### Survey of formation energy, maximum atomic spin moment and volume per atom across crystals of space group Pmmn

Listed below are 11 crystals of space group Pmmn together with their formation energy, maximum atomic spin moment and volume per atom, each obtained from a PBE calculation in VASP.

| crystal | formation energy (eV/atom) | max. spin moment of an atom (μB) | volume per atom (Å³) |
|---|---|---|---|
| SrTl3Ni3 | 0.04 | 0.0 | 20.85 |
| CsNi3Sn3 | 0.05 | 0.0 | 21.08 |
| Ni2GeAs | -0.28 | 0.0 | 14.26 |
| Ta3Ga6Co2 | -0.18 | 0.0 | 14.93 |
| KNi3Sn3 | -0.08 | 0.0 | 19.71 |
| V3Cr2Ga6 | -0.08 | 1.1 | 14.39 |
| SrCr2Co6P5 | -0.58 | 1.2 | 12.76 |
| Cr2Ni6P3 | -0.43 | 1.8 | 11.26 |
| Lu2MnCrC4 | -0.26 | 2.0 | 11.26 |
| HfTa2Mn2Ga6 | -0.23 | 2.3 | 15.68 |
| LaCrTl6Ni2 | 0.09 | 3.5 | 23.22 |

The volume per atom and the formation energy broadly rise together: entries whose volume per atom is larger mostly have a formation energy that is higher too. One departure from the trend involves HfTa2Mn2Ga6 and V3Cr2Ga6. The volume per atom is 15.68 Å³ for HfTa2Mn2Ga6 and 14.39 Å³ for V3Cr2Ga6, whereas the formation energy is -0.23 eV/atom and -0.08 eV/atom respectively, so the formation energy of HfTa2Mn2Ga6 is lower despite its larger volume per atom. Averaged over the 6 crystals that contain nickel, the volume per atom is 18.40 Å³. For the remaining crystals the average is 13.80 Å³.

Volumes from PBE tend to be a little larger than measured ones, which makes the densities slightly low. Whether every one of these crystals can actually be made is not something these calculations show. Some are known only on paper.